## Calculated density, mean nearest-neighbour distance, band gap and maximum atomic spin moment for crystals with the cubic perovskite structure

The table lists 7 crystals with the cubic perovskite structure with their density, mean nearest-neighbour distance, band gap and maximum atomic spin moment, calculated with LDA in VASP 6.6.1.

```
crystal  density (g/cm³)  mean nearest-neighbour distance (Å)  band gap (eV)  max. spin moment of an atom (μB)
RbMnF3             4.676                               2.2324          2.214                             4.401
BaMnO3             6.946                               2.0890          0.000                             2.547
CaMnO3             4.760                               1.9932          0.000                             2.418
BiFeO3             9.724                               2.0391          0.000                             2.322
VAlO3              4.657                               1.9243          0.000                             2.139
RbNiF3             5.399                               2.1414          0.915                             1.378
RuBiO3            10.045                               2.1100          0.000                             0.519
```

RbMnF3 has the largest mean nearest-neighbour distance in the table, 2.2324 Å, and VAlO3 the smallest, 1.9243 Å. A larger mean nearest-neighbour distance tends to go with a larger band gap in this table.